## Point defects in crystals that contain copper: maximum atomic spin moment and outward shift of the neighbours

The maximum atomic spin moment and outward shift of the neighbours of 16 point defects in crystals that contain copper were calculated with the unnamed code at the PBE level and are collected in the table.

```
crystal	crystal structure	defect	max. spin moment of an atom (μB)	mean outward shift of neighbours (Å)
NbCu3Se3S	R3m	Nb vacancy, cell of 31 atoms	0.10	-0.143
AlCuSnO4	Imma	Sn-on-Al antisite, cell of 28 atoms	0.10	0.313
Na6CuAuO4	Cmmm	Na vacancy (site 3 of 4), cell of 47 atoms	0.13	0.151
AlInCu2O4	P-3m1	Cu vacancy, cell of 31 atoms	0.13	0.074
LaCuO2	R-3m	Cu vacancy, cell of 31 atoms	0.13	0.217
Ba2NaCu2AgO4	P-1	Ag-on-Ba antisite, cell of 30 atoms	0.16	0.132
Al2CoCu	P4/mmm	Al-on-Cu antisite, cell of 32 atoms	0.51	0.017
Li2CuWMoO8	P1	Li vacancy (site 1 of 2), cell of 25 atoms	0.57	0.108
GaInCuO4	R3m	Ga vacancy, cell of 27 atoms	0.66	0.190
InCuO2	P6_3/mmc	Cu-on-In antisite, cell of 32 atoms	0.72	-0.057
GaInCu2O4	P-6m2	Cu-on-In antisite, cell of 48 atoms	0.78	-0.098
Co2Cu	I4/mmm	Cu-on-Co antisite, cell of 27 atoms	1.67	0.016
Fe2Ni2CuAu	Pm	Au vacancy, cell of 35 atoms	2.75	-0.068
FeCuIr4Se8	F-43m	Se vacancy (next to 1 Cu and 3 Ir), cell of 27 atoms	2.92	0.151
FeCu2GeS4	I-42m	Fe-on-Ge antisite, cell of 32 atoms	2.99	-0.033
Hf2FeCuO6	R3	O vacancy (3-fold site), cell of 39 atoms	3.66	0.201
```

Across these crystals, the maximum atomic spin moment shows no clear trend with the outward shift of the neighbours. The 10 crystals that contain oxygen have a mean outward shift of the neighbours of 0.123 Å, against -0.010 Å for the rest.